Crystals that contain tantalum and their calculated densities of states near the Fermi level

These 8 crystals that contain tantalum are listed with their densities of states near the Fermi level, which we calculated with LDA in GPAW. Before these calculations, the structures had been relaxed with PBEsol. Unlike the other columns, the mean atomic mass is fixed by the formula rather than calculated.

| crystal | mean atomic mass (u) | DOS within 0.2 eV of the Fermi level (states/eV per atom) |
|---|---|---|
| Ta3Nb2N5 (Cm) | 80 | 0.068 |
| Sr2TiTaO6 (P4/mmm) | 50 | 0.204 |
| TiTaPb2O6 (P4/mmm) | 74 | 0.291 |
| TaO2 (rutile) | 71 | 0.399 |
| Ta3Ru2W (P4/mmm) | 155 | 0.657 |
| TiTa3Ru2 (P4/mmm) | 132 | 0.720 |
| TaCo3 (Cu3Au type) | 89 | 1.014 |
| Ta3Sn (Pm-3n) | 165 | 1.192 |

On the whole, the crystals with a higher density of states near the Fermi level are also the ones with a higher mean atomic mass. TaO2 breaks this: its density of states near the Fermi level is higher than that of Ta3Nb2N5, 0.399 states/eV per atom against 0.068 states/eV per atom, yet its mean atomic mass is lower, 71 u against 80 u. A further case that does not fit is TaCo3 against Ta3Ru2W. Here TaCo3 has the higher density of states near the Fermi level, 1.014 states/eV per atom to 0.657 states/eV per atom, but its mean atomic mass is lower, 89 u to 155 u. Ta3Sn has the highest density of states near the Fermi level in the table, 1.192 states/eV per atom, while Ta3Nb2N5 has the lowest, 0.068 states/eV per atom.